# Calculated gap between filled and empty levels and defect formation energy for point defects in crystals that contain silicon

The table below lists the gap between filled and empty levels and defect formation energy of 8 point defects in crystals that contain silicon, all calculated with PBEsol in Quantum ESPRESSO.

```
crystal    crystal structure                                                                 defect  gap between filled and empty levels (eV)  defect formation energy (eV)
In2SiGeO7                 Cm                              O vacancy (site 4 of 5), cell of 32 atoms                                      1.49                          5.26
Mg2SiSnO6                 R3                      Si-on-Mg antisite (site 2 of 2), cell of 40 atoms                                      1.25                          4.61
Mg4SiGeO8               P3m1                      Si-on-Mg antisite (site 1 of 2), cell of 28 atoms                                      1.04                          5.07
Ge2SiN4                   Cc                                      Ge interstitial, cell of 29 atoms                                      0.62                          7.75
Si5Sn3                  Amm2                   Sn vacancy (next to 3 Si and 1 Sn), cell of 31 atoms                                      0.00                          2.09
SiGe2Sn                   Pm                             Ge vacancy (site 6 of 6), cell of 23 atoms                                      0.00                          1.46
Ru4Si3Ge                  R3             Ru vacancy (next to 1 Ge, 6 Ru and 6 Si), cell of 31 atoms                                      0.00                          1.57
Si2GeSn                 Pmm2  Sn vacancy, +1.5% biaxial strain in the (001) plane, cell of 31 atoms                                      0.00                          2.67
```

There is a general trend in the table for the gap between filled and empty levels to be larger where the defect formation energy is higher. An example that goes the other way: the defect formation energy of the Ge interstitial in Ge2SiN4 (7.75 eV) is higher than that of the Si-on-Mg antisite in Mg2SiSnO6 (4.61 eV), and still the Ge interstitial in Ge2SiN4 has a smaller gap between filled and empty levels, 0.62 eV compared with 1.25 eV. Of the crystals in the table, 3 contain oxygen. Their mean gap between filled and empty levels is 1.26 eV, while the rest average 0.12 eV. These are neutral defects, and the energies assume atoms are exchanged with the pure elements.